The table lists the calculated volume per atom, density of states near the Fermi level and density of 19 crystals of space group P4/mmm, obtained at the HSE06 level with the unnamed plane-wave code.

| crystal | volume per atom (Å³) | DOS within 0.2 eV of the Fermi level (states/eV per atom) | density (g/cm³) |
|---|---|---|---|
| W5Mo3 | 15.7 | 0.38 | 16.0 |
| NiPt2Sn | 15.0 | 0.20 | 15.7 |
| NiPt | 13.6 | 0.36 | 15.5 |
| Ta3Co2Cu | 14.2 | 0.66 | 14.1 |
| Al4GaIr5 | 13.4 | 0.17 | 14.1 |
| TiMo7 | 15.4 | 0.41 | 9.7 |
| Ru4SiGe | 14.8 | 0.91 | 9.4 |
| Cu5Ag | 13.0 | 0.23 | 9.1 |
| AuPdSn4 | 23.9 | 0.36 | 9.0 |
| HfTi2NbN4 | 10.3 | 0.30 | 8.5 |
| BaNaTa2O6 | 13.0 | 0.15 | 7.9 |
| Ti2NiMo | 14.6 | 0.67 | 7.1 |
| Al2Ni3Cu | 11.5 | 0.30 | 7.1 |
| KSrHf2O6 | 14.2 | 0.45 | 6.8 |
| CdPbS2 | 23.5 | 0.07 | 6.8 |
| Al4Ni3Ag | 12.8 | 0.23 | 6.3 |
| Al4CoNi3 | 11.8 | 0.21 | 6.0 |
| CdSnS2 | 22.3 | 0.13 | 5.5 |
| KSrZr2O6 | 14.3 | 0.45 | 4.7 |

In this table, the density and the volume per atom showed no clear relation to each other. A crystal's density is its mean atomic mass over its volume per atom. In practice, with u and Å³ as units, the quotient was multiplied by 1.6605 to express it in g/cm³. The volume per atom ranged from 10.3 Å³ for HfTi2NbN4 to 23.9 Å³ for AuPdSn4. Although the density of Cu5Ag (9.1 g/cm³) was close to that of AuPdSn4 (9.0 g/cm³), their volumes per atom differed markedly, at 13.0 Å³ and 23.9 Å³. For the 3 crystals that contain tin, the average volume per atom was 20.4 Å³. The remaining crystals averaged 14.1 Å³.